The table lists the density of states near the Fermi level, work function and surface energy of 15 films that contain platinum. All values were calculated with LDA in VASP.

| crystal | crystal structure | film | DOS within 0.2 eV of the Fermi level (states/eV per atom) | work function (eV) | surface energy (J/m²) |
|---|---|---|---|---|---|
| PtIr(10-10) | R-3m | 5.5 Å | 1.557 | 5.7 | 2.675 |
| PtMo(001) | Pmma | 19.6 Å | 0.760 | 5.4 | 2.631 |
| Fe3CoNiPt(11-20) | P3m1 | 6.0 Å | 1.065 | 5.3 | 2.603 |
| NiPt(11-20) | R-3m | 9.3 Å | 1.732 | 5.3 | 2.558 |
| Co3Pd2PtO6(100) | C2/m | 6.3 Å | 0.724 | 5.7 | 2.496 |
| CuPt(110) | P4mm | 7.7 Å | 0.770 | 5.6 | 2.269 |
| CdNiPt2(010) | C2/m | 6.9 Å | 1.322 | 4.9 | 2.070 |
| Pt2SiGe(010) | Pmc2_1 | 17.9 Å | 0.370 | 4.9 | 2.052 |
| ZnPt3(111) | Cu3Au type | 6.7 Å | 0.965 | 5.6 | 1.874 |
| PdPtSi2(100) | Pmn2_1 | 7.1 Å | 0.383 | 5.0 | 1.777 |
| Al5Ni2Cu2Pt(11-20) | P3m1 | 4.0 Å | 0.616 | 4.7 | 1.710 |
| PtGe(001) | Pnma | 12.1 Å | 0.349 | 4.8 | 1.473 |
| PtIrGe2(100) | Pmn2_1 | 3.6 Å | 0.680 | 5.0 | 1.347 |
| PtTe2(11-20) | CdI2 type | 8.1 Å | 0.594 | 5.1 | 1.006 |
| PtBi(11-20) | NiAs type | 8.7 Å | 0.542 | 4.6 | 0.899 |

The surface energy and the density of states near the Fermi level tend to rise together. A higher surface energy usually comes with a higher density of states near the Fermi level. Compare Pt2SiGe(010) and PtIrGe2(100). The surface energy of Pt2SiGe(010) is higher: 2.052 J/m² against 1.347 J/m². But its density of states near the Fermi level is lower: 0.370 states/eV per atom against 0.680 states/eV per atom.